For 6 aluminium-doped crystals I calculated the change in volume per atom, distance to the site's neighbours and substitution energy with r2SCAN, running the calculations in VASP. The results are in the table that follows.

```
crystal  crystal structure                      defect  change in volume (%)  mean distance to neighbours (Å)  substitution energy (eV)
Si                     R-3  Al-doped, cell of 32 atoms                   0.3                            2.473                       0.8
KNiF3     cubic perovskite  Al-doped, cell of 30 atoms                   0.6                            1.816                      -3.7
TiSiC2                P3m1  Al-doped, cell of 32 atoms                   1.1                            2.021                       1.4
BeCo             CsCl type  Al-doped, cell of 32 atoms                   3.0                            2.330                      -0.5
CrO2              P4_2/mnm  Al-doped, cell of 24 atoms                  -1.0                            1.889                      -1.5
WSnO5                   C2  Al-doped, cell of 28 atoms                  -2.6                            1.936                      -1.7
```

On the whole, the distance to the site's neighbours is larger where the substitution energy is higher, though not in every case. Al-doped TiSiC2 and Al-doped Si go against this: with 1.4 eV against 0.8 eV, Al-doped TiSiC2 has the higher substitution energy, while its distance to the site's neighbours (2.021 Å) is smaller than that of Al-doped Si (2.473 Å). Of all the crystals here, Al-doped TiSiC2 has the highest substitution energy (1.4 eV), while Al-doped KNiF3 has the lowest (-3.7 eV). All defects here are neutral. Their energies refer to atoms exchanged with the pure elements.